The minimum direct gaps given here for 9 crystals of four elements are calculated values, obtained with revPBE in GPAW 26.7.0. Prior to these calculations, the structures were relaxed with PBEsol. Unlike the other columns, the mean atomic mass is derived directly from the formula rather than calculated.

| crystal | mean atomic mass (u) | minimum direct gap (eV) |
|---|---|---|
| TiFe2PbO6 (R3) | 46.28 | 0.87 |
| BaCaZr2O6 (Pm) | 45.59 | 3.32 |
| Li3Al2GaO6 (C2/m) | 20.04 | 5.47 |
| CaZrAl2O6 (P4/mmm) | 28.13 | 2.48 |
| ScIn3Cu4O8 (P2/m) | 48.22 | 0.79 |
| Ti2CdSnO6 (R3) | 42.28 | 1.88 |
| V2AlGaSe8 (C2) | 69.20 | 0.17 |
| ZrTiPb2O6 (P4mm) | 64.95 | 2.01 |
| Li2TaNbO6 (C2) | 38.37 | 3.90 |

As a rule, crystals whose minimum direct gap is larger have a lower mean atomic mass. An exception is formed by ZrTiPb2O6 and TiFe2PbO6: ZrTiPb2O6 has the larger minimum direct gap (2.01 eV against 0.87 eV), yet its mean atomic mass is higher (64.95 u against 46.28 u). The largest minimum direct gap in the table is found for Li3Al2GaO6 (5.47 eV), the smallest for V2AlGaSe8 (0.17 eV).